The table below lists the density and volume per atom of 12 crystals of three elements, calculated with PBE in VASP 6.6.1. The mean atomic mass is obtained from the composition and does not depend on the calculations.

```
crystal   structure  mean atomic mass (u)  density (g/cm³)  volume per atom (Å³)
NaBI4         I-42m                  90.2             3.27                  45.8
Zr3WSi        Pm-3m                  97.1             6.43                  25.1
Y3Zr2F         R-3m                  78.0             5.27                  24.6
CdZnS2       Pna2_1                  60.5             4.38                  22.9
ZnBe2Se3       P6mm                  53.4             4.01                  22.1
AlTlP      P6_3/mmc                  87.4             6.68                  21.7
Zn4SeS3        Cmm2                  54.6             4.31                  21.0
TaBiO          P3m1                 135.3            11.29                  19.9
NbGa2N2      P4/mmm                  52.1             4.49                  19.3
AlGeS6        Fm-3m                  36.5             3.58                  16.9
In2GeO6       Fm-3m                  44.3             6.57                  11.2
LiMgB4       P6/mmm                  12.4             2.22                   9.3
```

- In general, the volume per atom is larger where the mean atomic mass is higher, with some exceptions.
- Not every pair follows the trend, however. TaBiO has a higher mean atomic mass than Y3Zr2F, with 135.3 u compared with 78.0 u, but its volume per atom of 19.9 Å³ is smaller than the 24.6 Å³ of Y3Zr2F.
- The comparison of AlTlP with CdZnS2 gives a further counterexample. Here AlTlP has the higher mean atomic mass (87.4 u versus 60.5 u), and its volume per atom, at 21.7 Å³, is nevertheless smaller than the value of 22.9 Å³ for CdZnS2.